Using VASP 6.6.1 and PBEsol, the density of states near the Fermi level and density were calculated for 13 crystals that contain aluminium, as listed in the table below. Keep in mind that the mean atomic mass comes straight from the formula, not from the calculations.

| crystal | structure | DOS within 0.2 eV of the Fermi level (states/eV per atom) | density (g/cm³) | mean atomic mass (u) |
|---|---|---|---|---|
| AlW7 | P2/m | 0.49 | 17.52 | 164.23 |
| Al2CoPt2 | Imm2 | 0.64 | 12.28 | 100.61 |
| La2AlAs3 | P-6m2 | 0.51 | 5.77 | 88.26 |
| AlCu2Ag2 | R3m | 0.30 | 8.53 | 73.96 |
| AlSbAsN | R3m | 0.08 | 4.89 | 59.42 |
| Al2Cd | CdI2 type | 0.34 | 5.09 | 55.46 |
| Al3Cu4 | I4/mmm | 0.20 | 6.21 | 47.88 |
| HfAl2CN2 | I4/mmm | 0.03 | 7.51 | 45.41 |
| SrAl2PbO6 | P4/mmm | 0.57 | 6.88 | 44.48 |
| Mn4Al5Co | P4/mmm | 0.47 | 5.52 | 41.36 |
| NbAlPC | P3m1 | 0.35 | 4.27 | 40.72 |
| Al2B2SbN3 | P3m1 | 0.20 | 4.48 | 29.92 |
| Ti4AlN5 | R-3m | 0.30 | 5.24 | 28.85 |

Looking at the density, NbAlPC is at the low end of the table with 4.27 g/cm³ and AlW7 at the high end with 17.52 g/cm³. As a rule, the density and the mean atomic mass go up together here, though not in every case. It does not hold for SrAl2PbO6 and AlSbAsN. Here the crystal with the higher density, SrAl2PbO6 (6.88 g/cm³ against 4.89 g/cm³), is also the one whose mean atomic mass is lower (44.48 u against 59.42 u). Compared with SrAl2PbO6, AlSbAsN has heavier atoms, yet it is less dense. That is because each of its atoms has more space, 20.179 Å³ against 10.732 Å³. Density is mean atomic mass over volume per atom, and here the volume term wins.